The 11 crystals of space group R-3 in the table are listed with their volume per atom and density. These were obtained from calculations with SevenNet-l3i5 in SevenNet 0.13.0. Unlike the other columns, the mean atomic mass is fixed by the chemical formula.

```json
[
  {"crystal": "Ba2TaBiO6", "mean atomic mass (u)": 76, "volume per atom (Å³)": 16.239, "density (g/cm³)": 7.8},
  {"crystal": "La2MgWO6", "mean atomic mass (u)": 58, "volume per atom (Å³)": 13.088, "density (g/cm³)": 7.4},
  {"crystal": "NaTaO3", "mean atomic mass (u)": 50, "volume per atom (Å³)": 13.339, "density (g/cm³)": 6.3},
  {"crystal": "La2CoCuO6", "mean atomic mass (u)": 50, "volume per atom (Å³)": 11.949, "density (g/cm³)": 6.9},
  {"crystal": "La2MgMoO6", "mean atomic mass (u)": 49, "volume per atom (Å³)": 13.019, "density (g/cm³)": 6.3},
  {"crystal": "NaAuC2N2", "mean atomic mass (u)": 45, "volume per atom (Å³)": 18.292, "density (g/cm³)": 4.1},
  {"crystal": "NaLa2FeO6", "mean atomic mass (u)": 45, "volume per atom (Å³)": 12.992, "density (g/cm³)": 5.8},
  {"crystal": "La2MgCrO6", "mean atomic mass (u)": 45, "volume per atom (Å³)": 12.150, "density (g/cm³)": 6.2},
  {"crystal": "WSeO6", "mean atomic mass (u)": 45, "volume per atom (Å³)": 11.401, "density (g/cm³)": 6.5},
  {"crystal": "Ca2ScRuO6", "mean atomic mass (u)": 32, "volume per atom (Å³)": 12.372, "density (g/cm³)": 4.3},
  {"crystal": "AlCoO3", "mean atomic mass (u)": 27, "volume per atom (Å³)": 8.805, "density (g/cm³)": 5.1}
]
```

In the table, Ba2TaBiO6 has the highest density, at 7.8 g/cm³, and NaAuC2N2 has the lowest density, at 4.1 g/cm³. The density and the mean atomic mass tend to rise together. AlCoO3 and NaAuC2N2 run against this tendency. AlCoO3 has the higher density, 5.1 g/cm³ against 4.1 g/cm³, but its mean atomic mass, 27 u, is lower than the 45 u of NaAuC2N2. Why is NaAuC2N2 less dense than AlCoO3 despite its heavier atoms? Its volume per atom is 18.292 Å³, that of AlCoO3 is 8.805 Å³. As density is the ratio of mean atomic mass to volume per atom, the larger volume per atom of NaAuC2N2 explains the result. Series with one element going down a group: La2MgCrO6 6.2 g/cm³, La2MgMoO6 6.3 g/cm³, La2MgWO6 7.4 g/cm³. The density rises throughout.